# Crystals of space group P-3m1: elastic constant C11, elastic constant C12 and elastic constant C44

Using SevenNet with SevenNet-l3i5+D3(BJ), the elastic constant C11, elastic constant C12 and elastic constant C44 were calculated for 12 crystals of space group P-3m1, and the results are collected in the table below.

| crystal | C11 (GPa) | C12 (GPa) | C44 (GPa) |
|---|---|---|---|
| GaInCu2O4 | 187.6 | 92 | 24.75 |
| GdY2N3 | 302.8 | 91 | 104.36 |
| Sr5Ta2Nb2O15 | 229.9 | 87 | 28.56 |
| LaScF6 | 132.0 | 78 | 20.82 |
| GdScF6 | 154.0 | 71 | 26.94 |
| LuScF6 | 168.7 | 63 | 32.21 |
| Mg3As2 | 102.7 | 57 | 28.61 |
| Mg3Bi2 | 54.9 | 43 | 13.29 |
| CaMg2As2 | 101.2 | 41 | 38.52 |
| CaMg2Sb2 | 74.1 | 36 | 22.58 |
| CaMg2Bi2 | 59.7 | 33 | 17.22 |
| HfTiS4 | 138.3 | 31 | 19.39 |

As a rough trend, the elastic constant C11 is higher for crystals whose elastic constant C12 is higher. Mg3Bi2 and HfTiS4 go against this tendency. Mg3Bi2 has the higher elastic constant C12 of the two (43 GPa against 31 GPa), but its elastic constant C11 (54.9 GPa) is lower than that of HfTiS4 (138.3 GPa). The mean elastic constant C11 is 78.5 GPa for the 5 crystals that contain magnesium and 187.6 GPa for the others. For CaMg2As2 101.2 GPa, CaMg2Sb2 74.1 GPa, CaMg2Bi2 59.7 GPa, where only one element is replaced by the next one down its group, the elastic constant C11 goes down with each step. GaInCu2O4 and GdY2N3 are almost equal in elastic constant C12, at 92 GPa and 91 GPa, yet they differ clearly in elastic constant C11, which is 187.6 GPa for GaInCu2O4 and 302.8 GPa for GdY2N3.